# Work function, density of states near the Fermi level and maximum atomic spin moment of films with (010) faces

This record gives calculated work function, density of states near the Fermi level and maximum atomic spin moment for 9 films with (010) faces. The calculations were run in SIESTA 5.4.2 with PBEsol. The crystal structures had been relaxed with PBE beforehand.

```json
[
  {"crystal": "TiVO4(010)", "crystal structure": "Cmmm", "film": "13.2 Å", "work function (eV)": 5.4, "DOS within 0.2 eV of the Fermi level (states/eV per atom)": 0.382, "max. spin moment of an atom (μB)": 1.1},
  {"crystal": "VNi2(010)", "crystal structure": "Immm", "film": "5.3 Å", "work function (eV)": 4.1, "DOS within 0.2 eV of the Fermi level (states/eV per atom)": 1.493, "max. spin moment of an atom (μB)": 1.1},
  {"crystal": "TiV3O8(010)", "crystal structure": "Immm", "film": "9.7 Å", "work function (eV)": 5.7, "DOS within 0.2 eV of the Fermi level (states/eV per atom)": 0.294, "max. spin moment of an atom (μB)": 1.6},
  {"crystal": "FeCoB2(010)", "crystal structure": "Pmc2_1", "film": "7.9 Å", "work function (eV)": 4.5, "DOS within 0.2 eV of the Fermi level (states/eV per atom)": 0.778, "max. spin moment of an atom (μB)": 2.4},
  {"crystal": "FeCo(010)", "crystal structure": "P2_1/m", "film": "4.0 Å", "work function (eV)": 4.7, "DOS within 0.2 eV of the Fermi level (states/eV per atom)": 0.954, "max. spin moment of an atom (μB)": 2.8},
  {"crystal": "ZrTiCrN3(010)", "crystal structure": "Imm2", "film": "8.8 Å", "work function (eV)": 3.0, "DOS within 0.2 eV of the Fermi level (states/eV per atom)": 0.325, "max. spin moment of an atom (μB)": 2.9},
  {"crystal": "Fe3CoNi2(010)", "crystal structure": "C2/m", "film": "7.2 Å", "work function (eV)": 4.4, "DOS within 0.2 eV of the Fermi level (states/eV per atom)": 1.098, "max. spin moment of an atom (μB)": 3.0},
  {"crystal": "MnFeCo2(010)", "crystal structure": "Immm", "film": "8.1 Å", "work function (eV)": 4.6, "DOS within 0.2 eV of the Fermi level (states/eV per atom)": 0.984, "max. spin moment of an atom (μB)": 3.5},
  {"crystal": "CrNiTe2(010)", "crystal structure": "Imm2", "film": "5.7 Å", "work function (eV)": 4.6, "DOS within 0.2 eV of the Fermi level (states/eV per atom)": 0.847, "max. spin moment of an atom (μB)": 4.2}
]
```

The data showed no consistent trend between the maximum atomic spin moment and the work function. Averaged over the 3 crystals that contain vanadium, the maximum atomic spin moment was 1.3 μB. For the rest it was 3.1 μB.